This section reports the volume per atom and density of 15 crystals of space group P3m1 that contain oxygen. The values were calculated with VASP, using PBEsol. No calculation is involved in the mean atomic mass, which is determined by the formula.

\begin{tabular}{lrrr}
\hline
crystal & mean atomic mass (u) & volume per atom (Å³) & density (g/cm³) \\
\hline
NaLiSO & 19 & 16.41 & 1.97 \\
TiSi2SnO8 & 29 & 21.49 & 2.26 \\
HfSi3O8 & 33 & 19.80 & 2.73 \\
LiGaO2 & 27 & 10.79 & 4.18 \\
Mg2ZnCdO4 & 36 & 12.90 & 4.67 \\
MgZn4O5 & 37 & 11.86 & 5.12 \\
ScAgO2 & 46 & 14.95 & 5.13 \\
MgZn2CdO4 & 41 & 12.88 & 5.34 \\
MgCdSn2O4 & 55 & 16.21 & 5.61 \\
LaY2AlO6 & 44 & 12.84 & 5.69 \\
ZnCdSnO3 & 57 & 15.15 & 6.29 \\
CdCuO2 & 52 & 13.44 & 6.42 \\
CdHgO2 & 86 & 16.96 & 8.45 \\
ZrHfNbPb3O9 & 75 & 13.91 & 8.98 \\
HfTeO & 107 & 19.41 & 9.19 \\
\hline
\end{tabular}

The lowest density was calculated for NaLiSO, 1.97 g/cm³, whereas HfTeO reaches the highest density in the set, 9.19 g/cm³. In general, the mean atomic mass is higher where the density is higher.

This does not hold for LiGaO2 compared with TiSi2SnO8. With a higher density, 4.18 g/cm³ versus 2.26 g/cm³, LiGaO2 nonetheless has a lower mean atomic mass, 27 u versus 29 u. TiSi2SnO8 is less dense than LiGaO2 despite its heavier atoms. This follows from the larger volume per atom of TiSi2SnO8, 21.49 Å³ against 10.79 Å³.